## Crystals of space group P1 that contain germanium: mean nearest-neighbour distance, lattice parameter b, density and band gap

The table lists the mean nearest-neighbour distance, lattice parameter b, density and band gap of 14 crystals of space group P1 that contain germanium, calculated with LDA in CP2K 2026.2.

| crystal | mean nearest-neighbour distance (Å) | b (Å) | density (g/cm³) | band gap (eV) |
|---|---|---|---|---|
| Si3GeN4O2 | 1.6692 | 5.2443 | 3.39 | 4.920 |
| SiGe3N4O2 | 1.7142 | 5.3604 | 4.32 | 3.807 |
| ZrSi2GeN4O2 | 1.7172 | 5.4673 | 3.87 | 3.294 |
| ScInSiGeO7 | 1.7387 | 5.3873 | 4.74 | 3.345 |
| MgZn3Si2Ge2N8 | 1.8294 | 5.2960 | 5.23 | 3.196 |
| Mg3ZnSi2Ge2N8 | 1.8363 | 5.3219 | 4.33 | 3.407 |
| Si6GeSnC4 | 1.9815 | 5.5971 | 4.27 | 0.000 |
| GeSeS | 2.2580 | 6.0998 | 4.30 | 1.476 |
| SiGe | 2.3680 | 5.8084 | 4.51 | 0.000 |
| Si3Ge5SnPb | 2.4239 | 6.9719 | 5.53 | 0.421 |
| ZrSi3Ge5Pb | 2.4593 | 6.3286 | 6.05 | 0.000 |
| Cd2GeSnAs4 | 2.4877 | 7.2593 | 5.71 | 0.000 |
| Ge4Sn2TeSe5 | 2.6803 | 7.0253 | 6.11 | 0.234 |
| Ge2SnTe2Se | 2.7156 | 7.1818 | 6.29 | 0.295 |

There is a tendency for the lattice parameter b to be larger where the mean nearest-neighbour distance is larger. A departure from this pattern appears for Mg3ZnSi2Ge2N8 and ZrSi2GeN4O2. The mean nearest-neighbour distance is larger for Mg3ZnSi2Ge2N8 (1.8363 Å) than for ZrSi2GeN4O2 (1.7172 Å), yet the lattice parameter b is smaller for Mg3ZnSi2Ge2N8 (5.3219 Å) than for ZrSi2GeN4O2 (5.4673 Å).